Films that contain selenium: minimum direct gap and electron affinity

All minimum direct gap and electron affinity values in the following table come from r2SCAN calculations in VASP 6.6.1. The table covers 10 films that contain selenium.

| crystal | crystal structure | film | minimum direct gap (eV) | electron affinity (eV) |
|---|---|---|---|---|
| Pb2TeSe(001) | C2/m | 21.8 Å | 0.779 | 3.447 |
| TlAgSe(010) | Pnma | 11.5 Å | 1.388 | 3.597 |
| SnPbSe2(11-20) | R-3m | 13.0 Å | 0.953 | 3.655 |
| LuAgSe2(001) | P2_12_12_1 | 6.7 Å | 2.849 | 3.780 |
| Pb4TeSe2S(001) | C2/m | 14.2 Å | 1.506 | 4.111 |
| Cd5SeS4(11-20) | R3m | 8.3 Å | 2.027 | 4.165 |
| Cd5Se4S(100) | Imm2 | 8.7 Å | 1.847 | 4.197 |
| ZrSeO(100) | P4/nmm | 3.6 Å | 1.883 | 4.307 |
| InAgSe2(110) | I-42d | 8.8 Å | 1.432 | 4.457 |
| Cd3SeS2(11-20) | P-3m1 | 7.7 Å | 0.588 | 4.751 |

The minimum direct gap ranges from 0.588 eV for Cd3SeS2(11-20) up to 2.849 eV for LuAgSe2(001). I find no clear connection between electron affinity and minimum direct gap among these crystals.